The table lists defect formation energy, maximum shift of a host atom, density of states near the Fermi level and outward shift of the neighbours for 13 point defects in crystals that contain carbon, all calculated at the PBEsol level with the unnamed code.

| crystal | crystal structure | defect | defect formation energy (eV) | max. shift of a host atom (Å) | DOS within 0.4 eV of the Fermi level (states/eV per atom) | mean outward shift of neighbours (Å) |
|---|---|---|---|---|---|---|
| Si6GeC5 | Cm | Si vacancy (site 4 of 6), cell of 35 atoms | 4.587 | 1.2 | 0.2 | 0.21 |
| LuRu3C | Cmmm | Lu-on-Ru antisite (site 1 of 2), +2.4% biaxial strain in the (110) plane, cell of 30 atoms | 0.169 | 0.2 | 0.7 | 0.16 |
| ZnAl3C3 | R3m | Zn vacancy, cell of 27 atoms | 3.046 | 0.5 | 0.5 | 0.12 |
| HfTa2Nb2C5 | Cm | C vacancy (site 1 of 5), cell of 29 atoms | 0.556 | 0.1 | 0.3 | 0.09 |
| Zr2InC | P6_3/mmc | C vacancy, cell of 31 atoms | 3.230 | 0.1 | 0.4 | 0.07 |
| Zr4Hf4C3N5 | Cm | C vacancy (next to 3 Hf and 3 Zr), cell of 31 atoms | 1.516 | 0.1 | 0.3 | 0.07 |
| Y2CS | R-3m | S vacancy, cell of 27 atoms | 4.401 | 0.0 | 0.2 | 0.04 |
| Zr3HfCN3 | Pmmm | N-on-C antisite, cell of 32 atoms | −1.780 | 0.0 | 0.3 | 0.01 |
| TaNbC2 | Pmma | Nb-on-Ta antisite, cell of 32 atoms | 0.096 | 0.0 | 0.4 | 0.00 |
| Zr5Al2C3 | R-3m | Al vacancy, cell of 29 atoms | 2.650 | 0.1 | 0.4 | 0.00 |
| Ti3Ta3Al2C4 | P3m1 | Al vacancy (next to 6 Al and 6 Ti), cell of 47 atoms | 3.223 | 0.1 | 0.4 | −0.01 |
| Nb2GaC | P6_3/mmc | Ga-on-Nb antisite, cell of 32 atoms | 3.123 | 0.0 | 0.4 | −0.02 |
| NbW2CN2 | C2 | W-on-Nb antisite, cell of 24 atoms | 1.809 | 0.0 | 0.3 | −0.02 |

In general, maximum shift of a host atom and outward shift of the neighbours go up together here, with a few departures. Not every pair fits. The Al vacancy in Ti3Ta3Al2C4 has 0.1 Å for the maximum shift of a host atom and the S vacancy in Y2CS has 0.0 Å, but the outward shift of the neighbours of the Al vacancy in Ti3Ta3Al2C4 (−0.01 Å) is smaller than that of the S vacancy in Y2CS (0.04 Å).